This table reports calculated volume per atom and bulk modulus for 7 crystals of space group Pm-3m. The calculations were made with MACE-MPA-0 in MACE.

```json
[
  {"crystal": "ZnFe3N", "volume per atom (Å³)": 10.7, "bulk modulus (GPa)": 165.31},
  {"crystal": "LaNd3S4", "volume per atom (Å³)": 24.2, "bulk modulus (GPa)": 82.00},
  {"crystal": "Na3TlTe3", "volume per atom (Å³)": 36.5, "bulk modulus (GPa)": 22.74},
  {"crystal": "Sr3SiO", "volume per atom (Å³)": 25.7, "bulk modulus (GPa)": 45.07},
  {"crystal": "Te", "volume per atom (Å³)": 32.6, "bulk modulus (GPa)": 41.90},
  {"crystal": "B4P3N", "volume per atom (Å³)": 9.6, "bulk modulus (GPa)": 170.69},
  {"crystal": "LiAg2Sn", "volume per atom (Å³)": 18.6, "bulk modulus (GPa)": 55.16}
]
```

As a tendency, the volume per atom and the bulk modulus run in opposite directions: the crystals whose volume per atom is larger mostly have a bulk modulus that is lower. Compared with LiAg2Sn, LaNd3S4 has a larger volume per atom, 24.2 Å³ against 18.6 Å³. Its bulk modulus, however, is higher: 82.00 GPa for LaNd3S4 and 55.16 GPa for LiAg2Sn. Of the crystals in the table, B4P3N has the highest bulk modulus (170.69 GPa) and Na3TlTe3 the lowest (22.74 GPa).